Minimum direct gap and surface energy across films with (110) faces

Here are 13 films with (110) faces. Their minimum direct gap and surface energy were calculated with PBE in FLEUR.

```
crystal      crystal structure    film  minimum direct gap (eV)  surface energy (J/m²)
MgO(110)             rock salt   7.5 Å                     1.89                   2.16
CaO(110)             rock salt   3.4 Å                     2.42                   1.15
AlP(110)           zinc blende   5.8 Å                     0.58                   0.95
CaSe(110)            rock salt  10.5 Å                     1.71                   0.80
LaH3(110)                Fm-3m   9.8 Å                     0.77                   0.76
MgZnO2(110)             P4/mmm   4.3 Å                     2.47                   0.71
NaH(110)             rock salt   6.8 Å                     3.60                   0.45
NaCl(110)            rock salt  16.1 Å                     4.33                   0.32
MgTe(110)          zinc blende  11.5 Å                     2.47                   0.31
PbSe(110)            rock salt  17.6 Å                     0.83                   0.31
CdSe(110)          zinc blende  13.2 Å                     1.11                   0.27
AgCl(110)            rock salt  11.9 Å                     1.08                   0.26
KI(110)              CsCl type   9.2 Å                     2.99                   0.12
```

Sorting by the minimum direct gap does not sort the surface energy in any clear way. The minimum direct gap ranges from 0.58 eV for AlP(110) to 4.33 eV for NaCl(110).